# Films with (11-20) faces, calculated ionisation energy and band gap

Below are 9 films with (11-20) faces with their ionisation energy and band gap. All values were calculated with PBE using Quantum ESPRESSO 7.5.

```
crystal,crystal structure,film,ionisation energy (eV),band gap (eV)
ZnSiAsP(11-20),R3m,7.8 Å,4.955,0.1
Na3Li3Sb2(11-20),P3m1,5.1 Å,2.460,0.4
In2BAs3(11-20),P3m1,8.1 Å,4.729,0.6
InAlN2(11-20),P3m1,5.0 Å,5.091,0.7
InSb(11-20),wurtzite,4.7 Å,4.986,1.4
SiGe(11-20),R-3m,"6.0 Å, H-capped",4.769,1.4
GaInSbP(11-20),R3m,4.3 Å,5.204,1.5
Zn5Te3Se2(11-20),R3m,6.4 Å,5.409,1.8
GaAl3N4(11-20),P3m1,7.9 Å,5.643,2.3
```

Where the band gap is larger, the ionisation energy is mostly higher too. In2BAs3(11-20) goes against this: its band gap is larger than that of ZnSiAsP(11-20) (0.6 eV against 0.1 eV), yet its ionisation energy is lower (4.729 eV against 4.955 eV). Of all entries, GaAl3N4(11-20) has the highest ionisation energy, at 5.643 eV, and Na3Li3Sb2(11-20) the lowest, at 2.460 eV.